## Computed effective electron mass, effective hole mass and minimum direct gap of selected crystals of space group R3m

We calculated the effective electron mass, effective hole mass and minimum direct gap of 7 crystals of space group R3m with LDA, using GPAW 26.7.0. The results are collected in the table. Structural relaxation was done beforehand, with PBEsol.

| crystal | electron mass (mₑ) | hole mass (mₑ) | minimum direct gap (eV) |
|---|---|---|---|
| MgZnSe2 | 0.1 | 0.28 | 1.45 |
| SiGe4SnN8 | 0.2 | 0.82 | 1.97 |
| ZrSiGe4N8 | 0.3 | 0.79 | 1.86 |
| Tl3AsS3 | 0.3 | 0.36 | 0.65 |
| GaBP2 | 0.3 | 0.26 | 1.23 |
| HfSiGe4N8 | 0.5 | 0.79 | 1.93 |
| VInC2 | 0.8 | 0.74 | 1.17 |

The largest minimum direct gap in the table belongs to SiGe4SnN8, at 1.97 eV. The smallest belongs to Tl3AsS3, at 0.65 eV. On the whole, a larger minimum direct gap goes together with a larger effective hole mass in this table. Compare MgZnSe2 with VInC2. The minimum direct gap of MgZnSe2 is larger (1.45 eV against 1.17 eV), while its effective hole mass is smaller (0.28 mₑ against 0.74 mₑ), contrary to the tendency.